### Results for crystals of space group P-3m1 that contain oxygen: refractive index at 589 nm and minimum direct gap

For 9 crystals of space group P-3m1 that contain oxygen we compute the refractive index at 589 nm and minimum direct gap with r2SCAN in VASP 6.6.1. The table gives the values.

```
crystal,refractive index at 589 nm,minimum direct gap (eV)
LaAl2BiO6,2.17,2.982
LaScAl2O6,2.01,4.266
LaYAl2O6,1.95,4.399
Mg4ZnCdO6,1.92,2.812
BaHfSb2O8,1.89,3.150
BaHfN2O8,1.84,3.726
BaHfAs2O8,1.79,4.679
BaHfP2O8,1.71,5.253
Mg4ZnSnO6,1.71,1.023
```

Comparing the refractive index at 589 nm with the minimum direct gap, we see no consistent pattern. Going down the group in the series BaHfN2O8 1.84, BaHfP2O8 1.71, BaHfAs2O8 1.79, BaHfSb2O8 1.89, we see no steady trend in the refractive index at 589 nm. Averaging over the 3 crystals that contain lanthanum, we obtain a refractive index at 589 nm of 2.04. The remaining crystals average 1.81.